## Mean nearest-neighbour distance and density of crystals that contain antimony

The following table contains calculated values of mean nearest-neighbour distance and density for 14 crystals that contain antimony. The calculations were carried out in CP2K 2026.2 with PBE+D3(BJ). It should be kept in mind that the mean atomic mass follows from the formula and is not a result of the calculations.

```
crystal     structure  mean nearest-neighbour distance (Å)  density (g/cm³)  mean atomic mass (u)
Bi3Sb5             Cm                               2.9700              7.9                   154
In2BiSb           R3m                               2.8674              6.3                   140
LaSb2            Cmce                               3.0697              7.0                   127
BaCd2Sb2        P-3m1                               3.0195              6.3                   121
In3Sb2As         P3m1                               2.7462              5.5                   110
Sb4Te3S3         P2/m                               2.7922              5.8                    97
AlIn3Sb3N        Pmm2                               2.5615              5.6                    94
In5SbAs2P2       Imm2                               2.6158              5.2                    91
GaIn3Sb2P2       Amm2                               2.5764              5.2                    90
GaAlSb2         P-4m2                               2.6658              4.8                    85
Ga2SbAs           R3m                               2.5180              5.3                    84
Ga5Sb3AsP         R3m                               2.5152              5.2                    82
Ga4SbAs3        P-43m                               2.5080              5.3                    78
InBSbP            R3m                               2.1952              5.3                    70
```

The density ranges from 4.8 g/cm³ for GaAlSb2 to 7.9 g/cm³ for Bi3Sb5. A higher mean atomic mass mostly goes with a higher density in this table, but not in every case.

The trend does not hold everywhere. Compared with InBSbP, GaAlSb2 has a higher mean atomic mass (85 u against 70 u), but its density is lower (4.8 g/cm³ against 5.3 g/cm³). Why is GaAlSb2 less dense than InBSbP when its atoms are heavier? The atoms of GaAlSb2 take up more room (29.18 Å³ compared with 21.88 Å³), and this outweighs the greater mass. A mean density of 5.2 g/cm³ is found for the 5 crystals that contain gallium, and one of 6.1 g/cm³ for all the others.